## Computed shear modulus, elastic constant C33 and elastic constant C13 across crystals of space group I4_1md

We ran PET-OMAD-S calculations in UPET 0.3.1 for 13 crystals of space group I4_1md, and the table shows the resulting shear modulus, elastic constant C33 and elastic constant C13.

| crystal | shear modulus (GPa) | C33 (GPa) | C13 (GPa) |
|---|---|---|---|
| WAs | 74.24 | 249.44 | 166.8 |
| MoP | 89.91 | 287.21 | 162.6 |
| TaN | 193.51 | 579.13 | 160.0 |
| NbN | 184.12 | 534.52 | 152.3 |
| MoAs | 68.76 | 236.06 | 145.4 |
| TaP | 108.60 | 271.62 | 138.0 |
| TaAs | 90.30 | 230.75 | 127.3 |
| NbP | 93.24 | 237.17 | 121.1 |
| MgAl2Se2S2 | 23.61 | 91.70 | 62.7 |
| LaAlSi | 44.22 | 150.48 | 57.5 |
| CaPdTe | 17.23 | 145.59 | 55.7 |
| SrPdTe | 22.61 | 131.86 | 47.3 |
| Al2TeS2 | 21.14 | 47.70 | 14.8 |

On the whole, elastic constant C33 and shear modulus rise together here: a higher elastic constant C33 usually comes with a higher shear modulus. An example that goes the other way: the elastic constant C33 of WAs (249.44 GPa) is higher than that of TaAs (230.75 GPa), and still WAs has a lower shear modulus, 74.24 GPa compared with 90.30 GPa. MoP and NbP form another exception. The elastic constant C33 of MoP is 287.21 GPa and that of NbP is 237.17 GPa, so MoP has the higher elastic constant C33 of the two. Its shear modulus, however, is lower: 89.91 GPa for MoP against 93.24 GPa for NbP.